Using rev-vdW-DF2 as implemented in VASP, we computed the density and volume per atom of 10 crystals that contain hafnium, and the table shows them side by side. Mean atomic masses are fixed by the formula alone and are not outputs of the calculations.

| crystal | density (g/cm³) | volume per atom (Å³) | mean atomic mass (u) |
|---|---|---|---|
| Hf3Si3N8 (R-3m) | 8.044 | 10.8 | 52.27 |
| HfAg2SnO4 (Cm) | 9.014 | 13.3 | 72.12 |
| HfVS4 (P-3m1) | 5.062 | 19.6 | 59.61 |
| ZrHf4S10 (C2/m) | 5.655 | 22.0 | 75.05 |
| HfWSe4 (Cm) | 8.464 | 22.2 | 113.04 |
| Zr2HfVSe8 (P2/m) | 6.096 | 23.7 | 86.97 |
| ZrHf2Te2Se4 (P3m1) | 7.110 | 26.5 | 113.25 |
| Hf5Te4Se6 (P3m1) | 7.762 | 26.8 | 125.11 |
| ZrHf2Te5S (Cm) | 7.126 | 29.0 | 124.25 |
| HfTe2 (CdI2 type) | 8.063 | 29.8 | 144.56 |

Hf3Si3N8 has the smallest volume per atom in the set, 10.8 Å³, while that of HfTe2 is the largest, at 29.8 Å³. Where the mean atomic mass is higher, the volume per atom is usually larger too. One pair that goes against it is HfAg2SnO4 and HfVS4. Although HfAg2SnO4 has the higher mean atomic mass, 72.12 u compared with 59.61 u, its volume per atom of 13.3 Å³ is smaller than the 19.6 Å³ of HfVS4.